We ran PBEsol calculations in CP2K for 7 point defects in crystals that contain germanium. The table shows the resulting change in volume per atom, maximum gap near the Fermi level and distance to the site's neighbours.

```
crystal     crystal structure                                                                defect  change in volume (%)  max. gap near the Fermi level (eV)  mean distance to neighbours (Å)
Sr2GeO4                  Ama2                                            Ba-doped, cell of 28 atoms                   2.2                                3.11                            2.574
SiGe3O8                  P2/m                                                              6.25% Cl                  10.6                                1.09                            2.357
ZrSiGeSnO8                 Pm                                                               6.25% N                   0.9                                0.78                            2.018
Ge                   P4_32_12                                            Si-doped, cell of 24 atoms                  -0.7                                0.29                            2.467
Si11Ge                  P-4m2                                                              4.55% Al                   1.1                                0.29                            2.447
Si7Ge                      Pm                                             P-doped, cell of 32 atoms                  -0.4                                0.28                            2.366
SiGe                      R3m  Al-doped, +2.4% biaxial strain in the (0001) plane, cell of 32 atoms                   0.3                                0.23                            2.483
```

The distance to the site's neighbours does not follow the change in volume per atom in any obvious way. The distance to the site's neighbours ranges from 2.018 Å for ZrSiGeSnO8 with 6.25% N to 2.574 Å for Ba-doped Sr2GeO4.